# The elastic constant C33, bulk modulus and density of crystals that contain tin

This table collects the elastic constant C33, bulk modulus and density of 17 crystals that contain tin. Each value was calculated in UPET 0.3.1 with PET-MAD-S 1.6+D3(BJ).

```
crystal     structure  C33 (GPa)  bulk modulus (GPa)  density (g/cm³)
Si4SnC5           R3m      484.0                 199             4.25
Mg2SiSnN4         I-4      205.6                 154             4.32
SnS2        CdI2 type       36.4                  40             4.42
TiSn2Se2S4       P3m1       41.3                  40             4.66
CsRbSnF6         P3m1       44.9                  29             4.70
Si3Sn3N8          P-6      361.4                 133             5.04
PtSn3S8         P-3m1       37.2                  43             5.15
ZnSnSe2           R3m       43.4                  30             5.20
SiSnC2            R3m      428.6                 176             5.43
SiSnC2           P3m1      433.1                 176             5.44
Sn3Se4S2           R3       35.8                  38             5.44
GeSnTe4           I-4       35.9                  19             5.55
MgSnO3            R-3      258.6                 163             5.67
SnSe2       CdI2 type       37.9                  37             5.87
SnSiO4        P-42_1m      592.7                 244             5.98
Ba2ZrSnO6      P4/mmm      319.7                 156             6.71
Pt3SnS8         P-3m1       39.1                  49             6.76
```

The table shows a tendency for the bulk modulus to be higher in crystals whose elastic constant C33 is higher. The trend does not hold for CsRbSnF6 and PtSn3S8. Although the elastic constant C33 of CsRbSnF6 is higher, at 44.9 GPa compared with 37.2 GPa, its bulk modulus is lower: 29 GPa against 43 GPa. The elastic constant C33 ranges from 35.8 GPa for Sn3Se4S2 to 592.7 GPa for SnSiO4.